Calculated elastic constant C13, Debye temperature, Young's modulus and elastic constant C44 are given for 9 crystals of space group P-4m2, using PET-OMat-S+D3(BJ) as implemented in UPET.

```
crystal     C13 (GPa)  elastic Debye temperature (K)  Young's modulus (GPa)  C44 (GPa)
Ga3InN4        124.00                          536.2                 225.52     120.79
ZrTiCo2Sb2      75.15                          410.4                 207.79      67.08
Ga3InP4         57.34                          371.5                 106.65      54.29
Ga3InAs4        49.11                          284.1                  83.90      43.35
Mg2SeS          47.39                          280.0                  43.70      23.12
Hg2SeS          45.92                          158.3                  42.68      22.94
Ga3InSb4        36.95                          226.7                  64.39      33.74
InAlSb2         36.34                          217.4                  55.88      29.43
AlInBi2         30.97                          162.8                  44.29      23.43
```

Among all entries, Ga3InN4 has the highest Young's modulus at 225.52 GPa, while Hg2SeS has the lowest at 42.68 GPa. Ordered by elastic constant C44, the crystals appear in exactly the same sequence as ordered by Young's modulus.